Calculations with PBE, run in SIESTA 5.4.2, supply the volume per atom and formation energy of the 9 crystals of three elements in the table. The mean atomic mass in the table follows from the formula and not from the calculations.

| crystal | volume per atom (Å³) | formation energy (eV/atom) | mean atomic mass (u) |
|---|---|---|---|
| La2Al3Pb (Pmm2) | 26.9 | −0.44 | 94 |
| SrGa2Sn2 (Imm2) | 27.9 | −0.31 | 93 |
| PdIrSi2 (Pmm2) | 14.2 | −0.52 | 89 |
| GaAlSb2 (R3m) | 30.4 | −0.18 | 85 |
| TiPbN2 (R-3m) | 13.4 | −0.61 | 71 |
| HfTiSi4 (Amm2) | 15.5 | −0.57 | 56 |
| WSnO5 (Pmn2_1) | 14.8 | −1.71 | 55 |
| KNbO3 (cubic perovskite) | 13.1 | −2.58 | 36 |
| MgCr2O4 (I4_1/amd) | 10.6 | −2.30 | 27 |

MgCr2O4 has the smallest volume per atom of the set and GaAlSb2 the largest, with 10.6 Å³ and 30.4 Å³. A larger volume per atom usually goes with a higher formation energy, although the trend is not strict.

Compare HfTiSi4 with PdIrSi2: the volume per atom of HfTiSi4, 15.5 Å³, exceeds that of PdIrSi2, 14.2 Å³, yet the formation energy of HfTiSi4, −0.57 eV/atom, is lower than the −0.52 eV/atom of PdIrSi2. Averaged over the 3 crystals that contain oxygen, the volume per atom comes to 12.8 Å³, compared with 21.4 Å³ for the rest.